# Results for germanium vacancies in crystals that contain germanium: maximum shift of a host atom, defect formation energy and outward shift of the neighbours

This table covers 9 germanium vacancies in crystals that contain germanium. For each of them it gives the maximum shift of a host atom, defect formation energy and outward shift of the neighbours. The values come from PET-OMAD-S calculations run in UPET.

```
crystal,crystal structure,defect,max. shift of a host atom (Å),defect formation energy (eV),mean outward shift of neighbours (Å)
Si3Ge7,Imm2,"Ge vacancy (site 1 of 4), cell of 29 atoms",2.2,2.363,-0.6
Si3Ge,Pmn2_1,"Ge vacancy, cell of 31 atoms",0.6,3.215,-0.4
GeSn,P3m1,"Ge vacancy (site 3 of 4), cell of 31 atoms",0.9,1.546,-0.4
Ge2Sn3C,P3m1,"Ge vacancy (site 2 of 2), cell of 23 atoms",0.4,0.773,-0.4
ScAuGe,P6_3mc,"Ge vacancy, cell of 35 atoms",0.2,2.170,-0.1
Ti2SiGe,C2/m,"Ge vacancy, cell of 31 atoms",0.1,2.127,0.0
Ti2GeC,P6_3/mmc,"Ge vacancy, cell of 31 atoms",0.1,2.436,0.0
La2ZnPtGe2,P-6m2,"Ge vacancy (next to 3 Pt), cell of 23 atoms",0.1,2.068,0.1
SrPd2Ge2,I4/mmm,"Ge vacancy, cell of 24 atoms",0.3,1.954,0.3
```

In most pairs of crystals, the one with the larger outward shift of the neighbours has the smaller maximum shift of a host atom. The Ge vacancy in SrPd2Ge2 does not fit this pattern when set beside the Ge vacancy in Ti2SiGe. Its outward shift of the neighbours is larger, 0.3 Å against 0.0 Å. Its maximum shift of a host atom is larger, 0.3 Å against 0.1 Å. The mean maximum shift of a host atom is 1.0 Å for the 3 crystals that contain silicon. For the rest it is 0.3 Å.

Defect charge: neutral. Reference for exchanged atoms: the pure elements.